Elastic constant C33, density and bulk modulus of crystals that contain carbon, calculated values

Using CP2K at the PBE level, I obtained the elastic constant C33, density and bulk modulus of 8 crystals that contain carbon, as listed below.

```
crystal  structure  C33 (GPa)  density (g/cm³)  bulk modulus (GPa)
HfTaC2      P4/mmm     628.10            13.69                 290
ScTaC2        R-3m     448.91             8.90                 238
SiC       wurtzite     542.80             3.18                 213
SiC           R-3m     495.08             3.01                 192
TiSi2C3      I-4m2     324.35             3.40                 191
SiSnC2        P3m1     390.30             5.25                 152
Ge3C         P-4m2     162.82             5.37                  88
Ge3C          P3m1     213.55             5.35                  85
```

The density is highest for HfTaC2, with 13.69 g/cm³, and lowest for SiC (R-3m), with 3.01 g/cm³. In this table I find no clear relation between the bulk modulus and the density. Averaged over the 4 crystals that contain silicon, the density is 3.71 g/cm³. The remaining crystals average 8.33 g/cm³.